Here is a table of 10 films with (0001) faces with their work function and density of states near the Fermi level, all calculated with PBE in VASP. The atomic positions and cell shapes were taken from a prior PBEsol relaxation.

```
crystal,crystal structure,film,work function (eV),DOS within 0.2 eV of the Fermi level (states/eV per atom)
Zn(0001),hcp,16.2 Å,4.162,0.20
Li3Ga2(0001),R-3m,18.4 Å,4.262,0.36
WMoSi4(0001),–,"9 Å, Mo at the surface",4.178,0.48
Ta5Al4Ge6(0001),–,"11 Å, Al at the surface",4.115,0.60
SnPb3(0001),P6_3/mmc,14.1 Å,3.679,0.73
VSi2(0001),P6_222,16.9 Å,4.123,0.78
TaSi2(0001),P6_422,6.6 Å,4.183,0.83
Ti(0001),P6/mmm,9.3 Å,3.335,1.08
Fe3Sn(0001),P6_3/mmc,4.3 Å,4.471,1.12
GaRu3(0001),P6_3/mmc,8.6 Å,4.691,1.37
```

Of all the entries, GaRu3(0001) comes out with the highest density of states near the Fermi level (1.37 states/eV per atom) and Zn(0001) with the lowest (0.20 states/eV per atom). In this table there is no clear relation between the density of states near the Fermi level and the work function.